GPAW calculations with HSE06@PBE give the minimum direct gap and electron affinity listed here for 10 sheets that contain tin. Atomic positions and cells were first relaxed with r2SCAN+rVV10.

| crystal | form | minimum direct gap (eV) | electron affinity (eV) |
|---|---|---|---|
| SnBiSbTe4 | 2 layers | 0.72 | 4.192 |
| GeSnSb4Te8 | single layer | 1.00 | 3.983 |
| SnPS3 | 2 layers | 2.53 | 3.865 |
| MgSnP2S6 | single layer | 3.14 | 3.478 |
| SnSe | 3 layers | 1.61 | 3.475 |
| GeSnS3 | single layer | 2.69 | 3.402 |
| Sn2SeS | single layer | 2.04 | 3.058 |
| HfSnO3 | 2 layers | 4.37 | 2.156 |
| SnPbO2 | single layer | 3.60 | 1.888 |
| SnPHO3 | single layer | 5.23 | 1.734 |

Of all crystals here, SnBiSbTe4 has the largest electron affinity and SnPHO3 the smallest. The electron affinity and the minimum direct gap tend to move in opposite directions: a larger electron affinity mostly comes with a smaller minimum direct gap. The trend fails for MgSnP2S6 against Sn2SeS. Electron affinity: 3.478 eV and 3.058 eV. Minimum direct gap: 3.14 eV and 2.04 eV. So MgSnP2S6 has the larger electron affinity, yet its minimum direct gap is larger.